## Crystals that contain selenium, calculated minimum direct gap and density

The table below lists the minimum direct gap and density of 10 crystals that contain selenium, calculated with r2SCAN in VASP 6.6.1. Unlike the other columns, the mean atomic mass followed directly from the formula.

| crystal | structure | mean atomic mass (u) | minimum direct gap (eV) | density (g/cm³) |
|---|---|---|---|---|
| Cs2Se | Pnma | 115 | 2.418 | 4.2 |
| SrGa2Se4 | Cccm | 78 | 2.315 | 4.7 |
| Cs5NaSe3 | P-62m | 103 | 1.581 | 3.7 |
| ZnCdSeS | Pmc2_1 | 72 | 1.510 | 5.0 |
| Zn2TeSe | Pmn2_1 | 84 | 1.357 | 5.5 |
| Cd5Te4Se | I-4 | 115 | 1.094 | 5.6 |
| Pb5Te2SeS2 | I4mm | 143 | 0.806 | 7.6 |
| Zn8TeSe3S4 | P3m1 | 63 | 0.757 | 4.8 |
| HfTi3Se8 | P-43m | 79 | 0.307 | 6.1 |
| Zr3HfSe8 | C222 | 90 | 0.266 | 5.6 |

At the top of the range for minimum direct gap was Cs2Se with 2.418 eV. At the bottom was Zr3HfSe8 with 0.266 eV. Crystals with a larger minimum direct gap mostly had a lower density, though not in every case. An exception to this was found in Pb5Te2SeS2 compared with Zr3HfSe8: 0.806 eV against 0.266 eV for the minimum direct gap, which is larger for Pb5Te2SeS2, but 7.6 g/cm³ against 5.6 g/cm³ for the density, which is higher for Pb5Te2SeS2.